In this example, the unnamed code and LDA were used to calculate the minimum direct gap, mean nearest-neighbour distance and effective hole mass for 13 crystals that contain tin, and the results are collected in the table below.

| crystal | structure | minimum direct gap (eV) | mean nearest-neighbour distance (Å) | hole mass (mₑ) |
|---|---|---|---|---|
| HfCd2SnO6 | C2/m | 1.99 | 2.06 | 1.9 |
| Ti3SnC4 | P-43m | 1.33 | 2.04 | 1.7 |
| TiTl4SnF12 | P-3m1 | 3.65 | 2.11 | 1.4 |
| SrAl2SnO6 | I-42m | 1.03 | 1.96 | 1.2 |
| SrCaZr4Sn2O12 | I4/mmm | 3.09 | 2.17 | 1.2 |
| LaAlSnPbO6 | F-43m | 3.40 | 2.06 | 1.1 |
| HfSnPb2O6 | C2/m | 2.35 | 2.15 | 0.9 |
| SrCaTi4Sn2O12 | I4/mmm | 1.45 | 2.06 | 0.9 |
| TiSnS4 | I-4 | 1.10 | 2.27 | 0.7 |
| MgAl2SnO6 | R32 | 1.70 | 1.89 | 0.7 |
| BaTi2SnO7 | Imma | 1.14 | 2.00 | 0.6 |
| SrTiSnPbO6 | Pmm2 | 2.83 | 2.05 | 0.6 |
| SnS2 | I-42d | 1.42 | 2.40 | 0.4 |

It is worth checking whether effective hole mass and minimum direct gap are related. For these crystals, no clear link can be seen. Looking down the column, HfCd2SnO6 has the largest effective hole mass in the table (1.9 mₑ), while SnS2 has the smallest (0.4 mₑ).